Volume per atom, maximum atomic spin moment and formation energy of crystals of space group Cmce

For this exercise I calculated the volume per atom, maximum atomic spin moment and formation energy of 15 crystals of space group Cmce with PBE, running VASP, and collected the results in the table below. The mean atomic mass column is taken from the formula, not from the calculations.

```
crystal,volume per atom (Å³),mean atomic mass (u),max. spin moment of an atom (μB),formation energy (eV/atom)
Ba3MnSb3,38.98,118.89,3.70,-0.803
SrCa2CrBi3,34.04,120.96,3.27,-0.474
Ba3CrAs3,32.94,98.39,2.90,-0.864
Mn2Cr2NiGe4,14.33,62.56,2.87,0.125
Mn2AlIn2,17.47,73.30,2.85,0.034
K2Fe2Co,24.48,49.76,2.76,0.810
VMnGaSn2,17.78,82.60,2.64,-0.051
Sr3FeSn2Sb,33.77,96.84,2.48,-0.432
TiFeSn3,20.23,91.97,2.22,-0.029
GaFeSn,18.24,81.43,2.16,0.119
Sr3VBi2Sb,36.16,121.93,2.01,-0.613
CoSiSn2,18.48,81.11,0.00,-0.041
Nb2NiSn2,19.56,96.39,0.00,-0.072
V2AlSn2,17.92,73.26,0.00,-0.123
V2GaSn2,17.94,81.81,0.00,-0.125
```

Crystals with a higher mean atomic mass mostly have a larger volume per atom as well. Not every pair fits. The volume per atom of VMnGaSn2 is smaller than that of K2Fe2Co (17.78 Å³ against 24.48 Å³), although the mean atomic mass of VMnGaSn2 is higher (82.60 u against 49.76 u). The largest volume per atom in the table belongs to Ba3MnSb3 (38.98 Å³), the smallest to Mn2Cr2NiGe4 (14.33 Å³). The mean atomic mass of Sr3FeSn2Sb (96.84 u) is close to that of Nb2NiSn2 (96.39 u). Their volumes per atom, 33.77 Å³ and 19.56 Å³, differ clearly.